### Data brief on crystals that contain iron: maximum atomic spin moment and volume per atom

This brief covers 17 crystals that contain iron. The maximum atomic spin moment and volume per atom in the table come from my PBE+U calculations in VASP.

| crystal | structure | max. spin moment of an atom (μB) | volume per atom (Å³) |
|---|---|---|---|
| Li4FeNi3O8 | R-3m | 4.05 | 8.9 |
| SrV4Fe3O12 | C2/m | 3.72 | 10.7 |
| LiFeGe2O6 | C2/c | 4.32 | 11.3 |
| Na3TiFe3O8 | P2/m | 4.28 | 11.7 |
| ScFe2BiO6 | R3 | 4.23 | 12.0 |
| Sr5V3Fe2O15 | P-3m1 | 4.19 | 12.4 |
| Sr3Fe2MoO9 | C2/m | 4.25 | 12.6 |
| Na3Fe3TeO8 | C2/m | 4.30 | 12.6 |
| FeNiBi2O6 | R3 | 4.22 | 12.8 |
| Ca2FeO3F | P4/nmm | 4.17 | 13.0 |
| Fe3Ag2TeO8 | P-1 | 4.26 | 13.1 |
| CrFe2MoO8 | C2/m | 3.75 | 13.7 |
| La4FeCuO8 | Cmmm | 4.14 | 14.0 |
| NaSr2Fe3O6 | Fmmm | 3.68 | 14.4 |
| Fe2Te3O9 | P6_3/m | 4.31 | 16.3 |
| K5MnFe2O6 | I-42d | 4.31 | 19.0 |
| CsRb2FeF5 | P4/mbm | 3.77 | 21.7 |

The maximum atomic spin moment is largest for LiFeGe2O6 and smallest for NaSr2Fe3O6, at 4.32 μB and 3.68 μB respectively. There is no evident trend connecting the maximum atomic spin moment with the volume per atom in these data. LiFeGe2O6 and K5MnFe2O6 have nearly the same maximum atomic spin moment (4.32 μB and 4.31 μB), but clearly different volumes per atom: 11.3 Å³ and 19.0 Å³. The 3 crystals that contain tellurium have a mean maximum atomic spin moment of 4.29 μB. The others average 4.08 μB.